Crystals of space group I4/mmm: computed transverse speed of sound and c-axis Drude plasma energy

For 8 crystals of space group I4/mmm we compute the transverse speed of sound and c-axis Drude plasma energy with PBEsol in the unnamed plane-wave code. The table gives the values.

```
crystal   transverse speed of sound (km/s)  c-axis Drude plasma energy (eV)
PtRhRu2                              3.578                             8.96
Ta3Nb2                               2.039                             8.26
TaNb2                                2.023                             7.81
TaW2                                 2.623                             6.53
Ti2MoN3                              4.658                             5.80
LiHf2                                1.746                             3.64
HfCu2Si2                             2.822                             3.06
TaGa3                                2.876                             2.67
```

For these crystals, knowing the transverse speed of sound tells us little about the c-axis Drude plasma energy. PtRhRu2 gives the highest c-axis Drude plasma energy, 8.96 eV. At the other end, TaGa3 gives 2.67 eV.